# Density of states near the Fermi level and distance to the site's neighbours across point defects in crystals that contain mercury

Here we give the density of states near the Fermi level and distance to the site's neighbours for 7 point defects in crystals that contain mercury. These are calculated values, obtained with PBEsol in GPAW 26.7.0.

```
crystal     crystal structure                                              defect  DOS within 0.4 eV of the Fermi level (states/eV per atom)  mean distance to neighbours (Å)
Ti2HgSn                  Pmmm                                              25% Bi                                                        0.8                            2.999
ZrHg3              Cu3Au type                          Sn-doped, cell of 32 atoms                                                        0.6                            3.175
CaHfCu7Hg3                 Pm                                            14.3% Ag                                                        0.5                            2.777
InHg                     R-3m  12.5% Si, +2.4% biaxial strain in the (0001) plane                                                        0.4                            2.821
In2Hg                  I4/mmm                                              25% Cd                                                        0.4                            3.222
Hg4Pt                   Im-3m                                              25% Mg                                                        0.2                            2.625
Hg2TeS                    R3m                           I-doped, cell of 28 atoms                                                        0.1                            3.053
```

Across the table, the distance to the site's neighbours does not follow the density of states near the Fermi level in any obvious way.